### Maximum zone-centre phonon frequency without LO shift, mean nearest-neighbour distance and bulk modulus in crystals with the Heusler structure

The table lists the maximum zone-centre phonon frequency without LO shift, mean nearest-neighbour distance and bulk modulus of 9 crystals with the Heusler structure, calculated with PBEsol in VASP 6.6.1.

```
crystal,"max. phonon at Γ, no LO shift (cm⁻¹)",mean nearest-neighbour distance (Å),bulk modulus (GPa)
MnFe2Si,352.93,2.3909,265.1
Ta2CoMo,240.31,2.7019,235.1
MnGaNi2,259.62,2.4737,181.4
TiAlPd2,273.27,2.6754,175.6
Ni2AuSn,199.93,2.6434,173.3
AgAuPd2,184.73,2.7319,169.1
Hf2ZnPd,160.29,2.8375,145.5
Ca2AgSb,174.23,3.2215,45.5
Li2InAg,366.67,2.7671,44.6
```

With 265.1 GPa, MnFe2Si shows the highest bulk modulus of the crystals listed, whereas Li2InAg shows the lowest bulk modulus, 44.6 GPa. The data show a tendency for the bulk modulus to be lower in crystals whose mean nearest-neighbour distance is larger. Ta2CoMo and Ni2AuSn depart from this tendency. Ta2CoMo has the larger mean nearest-neighbour distance (2.7019 Å against 2.6434 Å), yet its bulk modulus (235.1 GPa) is higher than that of Ni2AuSn (173.3 GPa). A mean bulk modulus of 86.4 GPa is found for the 3 crystals that contain silver, against 196.0 GPa for the rest.